### Numerical results for single layers: band gap, electron affinity and ionisation energy

For 7 single layers, the band gap, electron affinity and ionisation energy were calculated with PBEsol+D3(BJ), using GPAW, and are listed below. Structural relaxation was done in advance, with PBE+D3(BJ).

```
crystal    band gap (eV)  electron affinity (eV)  ionisation energy (eV)
LiIO4               2.70                     5.7                   8.422
MgZnBr4             3.45                     3.7                   7.147
PbI2                2.48                     3.9                   6.351
GeAsSe              1.91                     3.5                   5.431
BiSb3Te6            0.76                     4.3                   5.070
Bi4Sb2Te9           0.87                     4.1                   5.023
As                  0.26                     3.9                   4.144
```

The band gap and the electron affinity appear unrelated in these data. Of all entries, LiIO4 has the largest electron affinity (5.7 eV) and GeAsSe the smallest electron affinity (3.5 eV).